## Computed density, band gap and mean nearest-neighbour distance for a set of crystals of space group C2/c that contain oxygen

Listed below are 17 crystals of space group C2/c that contain oxygen, each with its density, band gap and mean nearest-neighbour distance as calculated with PBEsol in VASP.

```
crystal    density (g/cm³)  band gap (eV)  mean nearest-neighbour distance (Å)
In2GeO2              5.888          0.000                                 2.11
V3O5                 4.851          0.000                                 1.90
Ga2Si2O7             4.178          3.897                                 1.66
Zr2HfO               9.107          0.000                                 2.23
Ga2O3                4.787          2.483                                 1.86
CaFeSi2O6            3.728          0.213                                 1.74
CoP2O6               3.568          0.199                                 1.58
CaGeSnO5             5.021          2.634                                 1.88
In2O3                5.248          1.206                                 2.09
YNbO4                5.637          3.548                                 1.95
SrAl4O7              3.241          3.795                                 1.81
TiO2                 2.704          3.541                                 1.81
HfSiO4               4.034          4.329                                 1.73
Al2O3                2.894          4.578                                 1.79
ZnSe2O5              4.762          3.002                                 1.76
Mg3ZnO4              4.451          3.209                                 2.10
K2CO3                2.464          3.926                                 1.77
```

As a rule, the mean nearest-neighbour distance tends to be larger where the density is higher. One exception is Ga2Si2O7: its density is higher than that of TiO2 (4.178 g/cm³ against 2.704 g/cm³), yet its mean nearest-neighbour distance, 1.66 Å, is smaller than that of TiO2, 1.81 Å. Another counterexample involves CoP2O6 and K2CO3. The density of CoP2O6 is higher, at 3.568 g/cm³ against 2.464 g/cm³ for K2CO3, whereas its mean nearest-neighbour distance, 1.58 Å, is smaller than that of K2CO3, 1.77 Å. Of the crystals listed, Zr2HfO has the largest mean nearest-neighbour distance, 2.23 Å, and CoP2O6 the smallest, 1.58 Å.